**The ionisation energy, band gap and surface energy of films that contain oxygen**

Below are 7 films that contain oxygen. For each, the ionisation energy, band gap and surface energy were calculated. The calculations used PBEsol in the unnamed plane-wave code.

<table>
<tr><th>crystal</th><th>crystal structure</th><th>film</th><th>ionisation energy (eV)</th><th>band gap (eV)</th><th>surface energy (J/m²)</th></tr>
<tr><td>InCuO2(11-20)</td><td>R-3m</td><td>5.0 Å</td><td>4.657</td><td>0.4</td><td>1.01</td></tr>
<tr><td>LaBiO4(001)</td><td>C2/c</td><td>10.3 Å</td><td>5.803</td><td>0.6</td><td>0.96</td></tr>
<tr><td>NaBiO3(11-20)</td><td>R-3</td><td>5.6 Å</td><td>6.624</td><td>1.0</td><td>0.75</td></tr>
<tr><td>HfCdO3(11-20)</td><td>R3c</td><td>5.5 Å</td><td>6.005</td><td>2.1</td><td>1.15</td></tr>
<tr><td>TaNbO5(010)</td><td>P2_1/m</td><td>9.6 Å</td><td>6.186</td><td>2.1</td><td>0.81</td></tr>
<tr><td>WO3(100)</td><td>P4/ncc</td><td>5.2 Å</td><td>8.352</td><td>2.7</td><td>0.87</td></tr>
<tr><td>GeO2(0001)</td><td>P3_121</td><td>17.1 Å</td><td>8.347</td><td>3.4</td><td>0.60</td></tr>
</table>

In ionisation energy, WO3(100) leads the table with 8.352 eV. InCuO2(11-20) comes last with 4.657 eV. The band gap tends to follow the ionisation energy. It is mostly larger where the ionisation energy is higher. NaBiO3(11-20) is an exception. Its ionisation energy is higher than that of HfCdO3(11-20), 6.624 eV against 6.005 eV. Yet its band gap is smaller, 1.0 eV against 2.1 eV.